## A table of mean nearest-neighbour distance and surface energy for films with (11-20) faces

For 15 films with (11-20) faces, the table gives the mean nearest-neighbour distance and surface energy. These are calculated values, obtained with PET-MAD-S 1.6 in UPET.

```
crystal            crystal structure   film  mean nearest-neighbour distance (Å)  surface energy (J/m²)
Ga2PN(11-20)                     R3m  3.5 Å                                1.961                    0.5
TiMoN2(11-20)                  P-6m2  5.8 Å                                2.014                    2.4
GaBP2(11-20)                    P3m1  5.3 Å                                2.021                    0.8
ScTaN2(11-20)               P6_3/mmc  6.1 Å                                2.083                    3.0
ZrTiN2(11-20)                  P-6m2  7.6 Å                                2.089                    2.6
TaC(11-20)                  P6_3/mmc  5.6 Å                                2.091                    2.7
Be2CdHgS4(11-20)                P3m1  7.5 Å                                2.212                    0.1
Zr2CN(11-20)                    R-3m  8.2 Å                                2.213                    3.2
ZnS(11-20)                       R3m  7.7 Å                                2.267                    0.5
InCuSeS(11-20)                   R3m  8.0 Å                                2.353                    0.4
AlCu(11-20)                  WC type  7.0 Å                                2.479                    1.4
CdPbSeS(11-20)                   R3m  8.3 Å                                2.609                    0.3
Li2Mg4CoAu(11-20)               R-3m  6.8 Å                                2.660                    1.0
AlAg(11-20)                     R-3m  8.9 Å                                2.733                    1.1
ZrHf(11-20)                  WC type  6.3 Å                                3.064                    2.0
```

Sorting the crystals by surface energy does not put them in any recognizable order of mean nearest-neighbour distance.